The mean nearest-neighbour distance and Young's modulus of crystals of space group P2/m

None of the numbers below were measured. The mean nearest-neighbour distance and Young's modulus of these 11 crystals of space group P2/m were calculated with PET-OMAD-S in UPET.

```
crystal     mean nearest-neighbour distance (Å)  Young's modulus (GPa)
W3MoSi8                                   2.591                 396.17
Sc5InN6                                   2.222                 331.31
Y6ScAlN8                                  2.337                 273.00
Y2ScAlN4                                  2.243                 271.72
Y2AlInN4                                  2.244                 219.80
TiTa2W3                                   2.740                 150.73
Al6Cu2Ir                                  2.491                 138.54
TiPd2PtGe2                                2.610                  93.17
HfPd2PtGe2                                2.631                  85.22
SrCaBrN                                   2.652                  82.06
ZrPd2PtGe2                                2.621                  64.42
```

Look down the table and a trend appears: crystals whose Young's modulus is higher usually have a mean nearest-neighbour distance that is smaller. Compare W3MoSi8 with Y2ScAlN4. W3MoSi8 has a higher Young's modulus, 396.17 GPa against 271.72 GPa, and still its mean nearest-neighbour distance, at 2.591 Å, is larger than that of Y2ScAlN4, at 2.243 Å.